# Calculated band gap and ionisation energy for films that contain aluminium

For 8 films that contain aluminium I calculated the band gap and ionisation energy with LAK, using VASP 6.6.1, and collected the results below. Structures: relaxed earlier with LDA, then used as they were.

```
crystal          crystal structure                     film  band gap (eV)  ionisation energy (eV)
AlIn2As2P(010)                  Cm                    8.3 Å          1.702                    5.51
Sc2AlN3(001)                  Cmcm                    8.7 Å          1.303                    3.76
Al4As3N(10-10)                   –   14 Å, N at the surface          1.710                    4.92
Al4As3P(10-10)                   –   14 Å, P at the surface          2.181                    5.82
AlBAs2(11-20)                  R3m                   16.4 Å          0.532                    4.83
Al2InSb2As(100)              I-4m2                    8.6 Å          0.946                    4.86
Al4SbAs3(10-10)                  –  14 Å, Sb at the surface          1.058                    4.54
AlAs(10-10)                      –  14 Å, As at the surface          2.031                    5.64
```

Band gap and ionisation energy tend to move together here. The crystals with a larger band gap mostly show a higher ionisation energy. This does not hold for Sc2AlN3(001) and AlBAs2(11-20), though: the band gap of Sc2AlN3(001) is larger (1.303 eV compared with 0.532 eV), yet its ionisation energy is lower than that of AlBAs2(11-20) (3.76 eV compared with 4.83 eV). The ionisation energy runs from 3.76 eV for Sc2AlN3(001) up to 5.82 eV for Al4As3P(10-10).